The band gaps of 17 crystals of space group Cm that contain tellurium are listed below. They were computed with FLEUR, using PBE. The geometry of each crystal was relaxed beforehand, using PBEsol. Unlike the other columns, the mean atomic mass comes from the formula alone.

```
crystal,mean atomic mass (u),band gap (eV)
NiRh2Te4,111,0.000
InSb3Te4Se2,115,0.000
Ge3Sn2Te3Se2,100,0.000
Pt3TeSe4S,118,0.000
InSbTe3,124,0.232
Ge4TeSeS2,70,0.260
GeSnTe2,112,0.264
Ge2Bi2Te5,133,0.268
Hg3PbTe2Se2,153,0.303
Ge6Te2Se3S,80,0.313
Cd3HgTe4,131,0.319
Ge2TeS,76,0.444
Cd6Te5Se,116,0.615
Cd3PbTe2Se2,120,0.866
MnCdTe2,106,0.984
Zn2Be2Te3S,70,1.343
Mg3Cd3Te5Se,94,1.482
```

The band gap does not follow the mean atomic mass in any clear way in this table. The mean band gap is 0.853 eV for the 5 crystals that contain cadmium. It is 0.286 eV for the remaining crystals. Pt3TeSe4S and Cd6Te5Se are close in mean atomic mass (118 u, 116 u). They differ clearly in band gap (0.000 eV, 0.615 eV).